Band gaps of crystals of space group R3m

For 10 crystals of space group R3m, the table gives the band gaps as calculated with TASK. The calculations were run in VASP 6.6.1. Before these calculations, the structures had been relaxed with PBEsol. Unlike the other columns, the mean atomic mass was not calculated but taken from the formula.

\begin{tabular}{lrr}
\hline
crystal & mean atomic mass (u) & band gap (eV) \\
\hline
Al2GaInN4 & 37 & 2.002 \\
Al2GaInP4 & 45 & 2.011 \\
Zn5Te2Se2S & 77 & 1.843 \\
Cd5Te2Se2S & 101 & 1.394 \\
ZnSn4Te4Se & 113 & 0.000 \\
Tl3AsSe3 & 132 & 1.339 \\
Tl3SbSe3 & 139 & 1.868 \\
AgBiTe2 & 143 & 0.796 \\
Hg5Te2Se2S & 145 & 0.000 \\
ZnPb4Te4Se & 148 & 0.769 \\
\hline
\end{tabular}

In the series Zn5Te2Se2S 1.843 eV, Cd5Te2Se2S 1.394 eV, Hg5Te2Se2S 0.000 eV, only one element changes, moving down a group of the periodic table, and the band gap falls at every step. Looking down the columns, the crystals with the higher mean atomic mass usually have the smaller band gap. AgBiTe2 and ZnSn4Te4Se go against this. The mean atomic mass of AgBiTe2 is higher (143 u against 113 u), but its band gap is larger than that of ZnSn4Te4Se (0.796 eV against 0.000 eV). The same happens with Tl3SbSe3 and Cd5Te2Se2S. Although Tl3SbSe3 has a higher mean atomic mass than Cd5Te2Se2S (139 u versus 101 u), it has a band gap of 1.868 eV, which is larger than the 1.394 eV found for Cd5Te2Se2S. For the 6 crystals that contain tellurium, the average band gap is 0.800 eV. For all the others it is 1.805 eV.